Calculated density and lattice parameter a for 15 crystals of space group P-43m that contain phosphorus. Method LDA, program GPAW 26.7.0.

| crystal | density (g/cm³) | a (Å) |
|---|---|---|
| In4As3P | 5.591 | 5.97 |
| Ga4Sb3P | 5.483 | 5.89 |
| In4SbP3 | 5.263 | 5.97 |
| In4AsP3 | 5.165 | 5.86 |
| Ga4As3P | 5.105 | 5.58 |
| GaIn3P4 | 4.776 | 5.72 |
| Li4Zn4PN3 | 4.757 | 5.02 |
| Ga4SbP3 | 4.699 | 5.59 |
| Ga4AsP3 | 4.500 | 5.48 |
| Ga3InP4 | 4.397 | 5.53 |
| Ge3P4 | 4.192 | 5.13 |
| AlGa3P4 | 3.722 | 5.44 |
| Al4As3P | 3.466 | 5.59 |
| Al3InP4 | 3.143 | 5.53 |
| Al3GaP4 | 2.837 | 5.44 |

- The highest density belongs to In4As3P (5.591 g/cm³) and the lowest to Al3GaP4 (2.837 g/cm³).
- Where the lattice parameter a is larger, the density is mostly higher too.
- Counterexample: lattice parameter a of Al4As3P is larger than that of Li4Zn4PN3 (5.59 Å, 5.02 Å), yet the density of Al4As3P is lower (3.466 g/cm³, 4.757 g/cm³).
- Al4As3P 3.466 g/cm³, Ga4As3P 5.105 g/cm³, In4As3P 5.591 g/cm³. Density increases with each step down the group.